We use SIESTA to calculate, with vdW-DF-C09, the mean nearest-neighbour distance and Fermi velocity of 11 crystals of three elements. The table collects the results.

```
crystal  structure  mean nearest-neighbour distance (Å)  mean Fermi velocity (×10⁵ m/s)
MnAlCo2    Heusler                               2.4449                           1.510
TaVC          P3m1                               2.0864                           2.686
Co2NiPd       Pmm2                               2.4775                           2.795
LuMnRh2    Heusler                               2.7380                           3.095
ZrTiGe2       Cmmm                               2.6492                           3.457
ZrHfSi2     P4/mmm                               2.6697                           3.854
In2AsN         R3m                               2.3136                           3.906
InPN2         P3m1                               1.8286                           4.834
SnSeS          R3m                               2.7389                           6.080
NbWC          P3m1                               2.1431                           6.291
MgZnAg2    Heusler                               2.7651                          13.752
```

Here the Fermi velocity gives no clear guide to the mean nearest-neighbour distance. Of all entries, MgZnAg2 shows the highest Fermi velocity (13.752 ×10⁵ m/s), while MnAlCo2 shows the lowest Fermi velocity (1.510 ×10⁵ m/s).